**A survey of elastic constant C33 and elastic constant C13 in crystals of three elements**

The following table gathers calculated values of the elastic constant C33 and elastic constant C13 for 16 crystals of three elements. All of them come from PBE calculations carried out in the unnamed code.

| crystal | C33 (GPa) | C13 (GPa) |
|---|---|---|
| KAlF4 (I-4m2) | 25.36 | 8.12 |
| KSbO3 (R-3) | 75.65 | 21.36 |
| In4SbP3 (P3m1) | 103.95 | 27.30 |
| GaIn5P6 (P31m) | 126.55 | 31.04 |
| BaEuSi4 (P-3m1) | 62.78 | 33.97 |
| Hg3TeS2 (I-4m2) | 52.20 | 38.03 |
| BaSc4Si3 (P4/mmm) | 74.90 | 38.31 |
| Al4P2S3 (P-6m2) | 115.50 | 38.76 |
| Cd2SeS (R-3m) | 104.46 | 46.41 |
| MgSiO3 (R-3) | 334.27 | 68.48 |
| Al4CoAg (R-3m) | 122.38 | 74.79 |
| Al4Ni3Ag (R-3m) | 294.28 | 76.25 |
| YGaO3 (R32) | 206.91 | 108.42 |
| InNi2Ag (P4/mmm) | 156.89 | 114.23 |
| Nb3CN2 (P-6m2) | 759.77 | 118.48 |
| MnCoNi6 (P4/mmm) | 271.36 | 147.82 |

The elastic constant C33 spans a range from 25.36 GPa for KAlF4 to 759.77 GPa for Nb3CN2. The elastic constant C33 and the elastic constant C13 broadly go together: where the elastic constant C33 is higher, the elastic constant C13 is usually higher as well. A counterexample is provided by MgSiO3 and InNi2Ag. With an elastic constant C33 of 334.27 GPa, MgSiO3 lies above InNi2Ag at 156.89 GPa, but its elastic constant C13, at 68.48 GPa, is lower than the 114.23 GPa found for InNi2Ag. The same kind of deviation appears for KSbO3 relative to Hg3TeS2. Here KSbO3 has the higher elastic constant C33, 75.65 GPa against 52.20 GPa, and yet an elastic constant C13 of 21.36 GPa, which is lower than the value of 38.03 GPa for Hg3TeS2.